What follows is a table of 13 crystals of space group C2/m that contain gold. The density and mean nearest-neighbour distance in it were calculated at the PBEsol level with Quantum ESPRESSO 7.5. Keep in mind that the mean atomic mass comes from the formula, not from the calculations.

| crystal | density (g/cm³) | mean nearest-neighbour distance (Å) | mean atomic mass (u) |
|---|---|---|---|
| Ti4ZnAu | 7.804 | 2.752 | 75.6 |
| Cd2Au3 | 15.139 | 2.876 | 163.1 |
| Au4Pd | 18.051 | 2.820 | 178.9 |
| LaAlAu2O4 | 8.766 | 1.997 | 78.0 |
| In4Au | 9.092 | 2.926 | 131.2 |
| MnAu | 13.560 | 2.719 | 126.0 |
| Na6LiAuS4 | 2.859 | 2.534 | 39.2 |
| Au | 19.262 | 2.822 | 197.0 |
| Au2As3 | 9.445 | 2.439 | 123.7 |
| AuSe | 10.416 | 2.466 | 138.0 |
| Cu3AuSn4 | 9.259 | 2.589 | 107.8 |
| LaInAu2O4 | 8.751 | 2.071 | 89.0 |
| CrAuO2 | 10.077 | 2.004 | 70.2 |

As a rough rule, crystals with a higher mean atomic mass here also tend to have a higher density, though not in every case. For In4Au and CrAuO2, the mean atomic mass is 131.2 u and 70.2 u, and the density is 9.092 g/cm³ and 10.077 g/cm³. Here the crystal with the higher mean atomic mass has the lower density, against the tendency. Compared with CrAuO2, the crystal In4Au has heavier atoms but also more volume per atom, 23.971 Å³ against 11.575 Å³. Since density is mean atomic mass over volume per atom, the larger volume makes In4Au the less dense one. Of all the entries, Na6LiAuS4 has the lowest density (2.859 g/cm³), while Au has the highest (19.262 g/cm³).